## Computed outward shift of the neighbours, maximum shift of a host atom, maximum gap near the Fermi level and defect formation energy for a set of nitrogen vacancies

The outward shift of the neighbours, maximum shift of a host atom, maximum gap near the Fermi level and defect formation energy in this table belong to 10 nitrogen vacancies and result from calculations with PBE in VASP.

```
crystal     crystal structure                                                                                defect  mean outward shift of neighbours (Å)  max. shift of a host atom (Å)  max. gap near the Fermi level (eV)  defect formation energy (eV)
Al2GaIn3N6               P3m1                                   N vacancy (next to 1 Al and 3 In), cell of 35 atoms                                  0.04                          0.567                                 0.6                         1.589
Sc2AlN3                I4/mmm                                   N vacancy (next to 4 Al and 2 Sc), cell of 29 atoms                                  0.11                          0.267                                 0.4                         2.557
Al2Ga3InN6                 Cm                                   N vacancy (next to 1 Al and 3 Ga), cell of 23 atoms                                 -0.02                          0.088                                 1.7                         3.739
YAlIn2N4                 P3m1  N vacancy (next to 1 Al), +1.5% biaxial strain in the (0001) plane, cell of 31 atoms                                  0.02                          0.102                                 0.7                         3.410
Si4GeSnN8                 R3m                                   N vacancy (next to 3 Si and 1 Sn), cell of 27 atoms                                 -0.01                          0.545                                 0.6                         2.653
Si3N4                    P31c                                             N vacancy (site 1 of 4), cell of 27 atoms                                 -0.05                          0.194                                 1.5                         3.460
Al5InN6                    Cm                                             N vacancy (site 5 of 6), cell of 35 atoms                                 -0.03                          0.320                                 2.0                         4.102
Si3Ge3N8                   R3                                   N vacancy (next to 1 Ge and 2 Si), cell of 27 atoms                                 -0.04                          0.302                                 1.0                         3.861
Ga2InN3                  P3m1                                             N vacancy (site 3 of 6), cell of 35 atoms                                 -0.01                          0.305                                 0.7                         2.523
AlGaIn3N5                 R3m                                             N vacancy (site 3 of 5), cell of 29 atoms                                  0.14                          0.261                                 0.4                         3.593
```

The outward shift of the neighbours and the maximum gap near the Fermi level mostly move in opposite directions: where the outward shift of the neighbours is larger, the maximum gap near the Fermi level is usually smaller. The tendency breaks for the N vacancy in Al2Ga3InN6 and the N vacancy in Si3Ge3N8. With -0.02 Å against -0.04 Å, the outward shift of the neighbours of the N vacancy in Al2Ga3InN6 is larger, yet its maximum gap near the Fermi level (1.7 eV) is larger than that of the N vacancy in Si3Ge3N8 (1.0 eV).

We treat the defects as neutral and take the pure elements as the source and sink for added or removed atoms.